# Maximum atomic spin moment, degree of spin polarisation near the Fermi level and density of states near the Fermi level of crystals that contain nickel

For 10 crystals that contain nickel, maximum atomic spin moment, degree of spin polarisation near the Fermi level and density of states near the Fermi level were computed. The method was LDA, and the program was VASP. The table shows the results. The crystal structures were relaxed beforehand with PBEsol, a different method.

```
crystal	structure	max. spin moment of an atom (μB)	degree of spin polarisation (%)	DOS within 0.2 eV of the Fermi level (states/eV per atom)
Mn2Ni3Cu3	P4mm	3.353	14	0.38
FeCoNiPd	P2/m	2.721	67	0.99
FeNi3	I4/mmm	2.637	64	1.04
AlCoNiPt	Pmmm	1.098	45	1.11
FeCo2Ni3	P4mm	2.311	60	1.18
Fe4Co3Ni	Im-3m	2.567	75	1.21
Co3Ni3Pd4	Cm	1.831	75	1.24
Fe4Ni3	C2/m	2.350	26	1.29
CoNiPt2	Cmmm	1.747	50	1.38
Ni7Pd	C2/m	0.649	78	1.71
```

Sorted by density of states near the Fermi level, the crystals show a mostly falling maximum atomic spin moment. A crystal with a higher density of states near the Fermi level usually has a smaller maximum atomic spin moment. Compare Fe4Ni3 and AlCoNiPt. For Fe4Ni3, the density of states near the Fermi level is 1.29 states/eV per atom, for AlCoNiPt it is 1.11 states/eV per atom. So the density of states near the Fermi level of Fe4Ni3 is higher. But the maximum atomic spin moment of Fe4Ni3, 2.350 μB, is larger than that of AlCoNiPt, 1.098 μB.